# Calculated electron affinity, mean nearest-neighbour distance, minimum direct gap and ionisation energy of films that contain oxygen

This table holds the electron affinity, mean nearest-neighbour distance, minimum direct gap and ionisation energy of 15 films that contain oxygen. All values were computed in CP2K 2026.2 at the PBE level.

```
crystal	crystal structure	film	electron affinity (eV)	mean nearest-neighbour distance (Å)	minimum direct gap (eV)	ionisation energy (eV)
Al2O3(0001)	R-3c	6.5 Å	1.9	1.79	5.16	7.01
SiO2(0001)	P3_221	9.1 Å	4.6	1.60	3.96	8.54
HfO2(010)	Pca2_1	15.2 Å	3.4	2.05	3.77	7.11
YTaO4(010)	P2_1/c	7.4 Å	3.7	1.96	3.62	7.35
ZrHfO4(010)	–	7 Å, O at the surface	2.4	2.02	3.54	5.85
YNbO4(001)	P2/c	10.5 Å	3.8	1.96	3.48	7.24
MgO(001)	rock salt	6.3 Å	1.7	2.14	3.38	5.04
Si5S2O8(001)	–	9 Å, S at the surface	3.5	1.67	3.37	6.88
PbCO3(001)	Pnma	12.8 Å	2.7	1.55	3.12	5.82
LaLuO3(11-20)	–	8 Å, La at the surface	1.3	2.19	3.02	4.05
Ta2O5(110)	Cmmm	11.0 Å	4.1	1.90	2.82	6.48
CaO(110)	rock salt	10.2 Å	1.3	2.31	2.32	3.64
CdGeSnO4(010)	–	10 Å, Ge at the surface	4.7	2.11	1.98	6.14
In2O3(0001)	R-3c	7.3 Å	5.3	2.10	1.45	6.71
Al2CO(11-20)	R3m	8.1 Å	4.5	1.88	0.22	4.61
```

Of the crystals in the table, Al2O3(0001) has the largest minimum direct gap, 5.16 eV, and Al2CO(11-20) the smallest, 0.22 eV. As a tendency, the crystals with the higher ionisation energies are also those with the larger minimum direct gaps, with some exceptions. This does not hold for In2O3(0001) against MgO(001). With 6.71 eV its ionisation energy is higher than the 5.04 eV of MgO(001), but its minimum direct gap is smaller: 1.45 eV compared with 3.38 eV.